This table collects our optB88-vdW results for the minimum optical phonon frequency, maximum zone-centre phonon frequency without LO shift and volume per atom of 13 crystals that contain calcium. We run all calculations in CP2K.

\begin{tabular}{lrrr}
\hline
crystal & min. optical phonon at Γ (cm⁻¹) & max. phonon at Γ, no LO shift (cm⁻¹) & volume per atom (Å³) \\
\hline
CaLa2Hf (P-3m1) & 21 & 117.0 & 34.0 \\
CaLa2Sc (P-3m1) & 37 & 144.9 & 35.2 \\
CaLa2Ti (P-3m1) & -30 & 170.0 & 33.1 \\
KCaBi (P4/nmm) & 55 & 188.4 & 40.8 \\
Ca2AsBr (P-6m2) & 73 & 212.3 & 33.3 \\
SrCa2As2 (P-3m1) & 96 & 213.7 & 30.5 \\
SrCaSi (Pnma) & 73 & 239.0 & 29.9 \\
CaCl2 (Pnnm) & 65 & 250.3 & 27.5 \\
Ca2PCl (R-3m) & 99 & 278.4 & 25.4 \\
CaPCl (I4mm) & -118 & 316.3 & 27.5 \\
CaPd2P2 (I4/mmm) & 69 & 427.8 & 17.1 \\
CaSnO2 (P4mm) & 148 & 430.8 & 18.3 \\
CaCN2 (R-3m) & 236 & 1993.7 & 14.6 \\
\hline
\end{tabular}

Sorting the rows by volume per atom shows that the maximum zone-centre phonon frequency without LO shift mostly drops along the way, so a larger volume per atom tends to mean a lower maximum zone-centre phonon frequency without LO shift. KCaBi and CaLa2Hf go against this tendency: KCaBi has the larger volume per atom (40.8 Å³ against 34.0 Å³), yet its maximum zone-centre phonon frequency without LO shift is higher, 188.4 cm⁻¹ against 117.0 cm⁻¹. The volume per atom ranges from 14.6 Å³ for CaCN2 to 40.8 Å³ for KCaBi. Among the crystals that contain lanthanum, 3 in all, the mean volume per atom is 34.1 Å³. For the rest it is 26.5 Å³. We list imaginary phonon frequencies as negative numbers in the table. Where one appears, the structure is not stable in this form.